Crystals that contain tellurium: density and mean nearest-neighbour distance

The table lists the density and mean nearest-neighbour distance of 11 crystals that contain tellurium, calculated with PBE+SOC in SIESTA. No calculation is involved in the mean atomic mass, which follows from the composition given by the formula.

| crystal | structure | density (g/cm³) | mean atomic mass (u) | mean nearest-neighbour distance (Å) |
|---|---|---|---|---|
| HgTe | rock salt | 9.85 | 164.09 | 3.02 |
| PbTe | rock salt | 7.77 | 167.40 | 3.30 |
| CdTe | rock salt | 7.05 | 120.00 | 3.05 |
| LiAgTe | P4/nmm | 6.29 | 80.80 | 2.87 |
| SnTe | rock salt | 6.13 | 123.16 | 3.22 |
| GeTe | rock salt | 5.94 | 100.11 | 3.04 |
| Cd2TeSe | P-4m2 | 5.51 | 107.85 | 2.73 |
| ZnTe | wurtzite | 5.45 | 96.49 | 2.67 |
| BeTe | wurtzite | 5.04 | 68.31 | 2.44 |
| CaTe | rock salt | 4.23 | 83.84 | 3.20 |
| MgTe | zinc blende | 3.60 | 75.95 | 2.83 |

Of the crystals listed, PbTe has the largest mean nearest-neighbour distance, 3.30 Å, and BeTe has the smallest, 2.44 Å. There is a general tendency for the mean nearest-neighbour distance to be larger where the mean atomic mass is higher. The tendency does not hold for HgTe and CaTe. The mean atomic mass of HgTe, 164.09 u, is higher than that of CaTe, 83.84 u, but its mean nearest-neighbour distance, 3.02 Å, is smaller than the 3.20 Å of CaTe. The members of the series GeTe 3.04 Å, SnTe 3.22 Å, PbTe 3.30 Å differ in a single element, taken from successive periods of one group. The mean nearest-neighbour distance grows from each member to the next.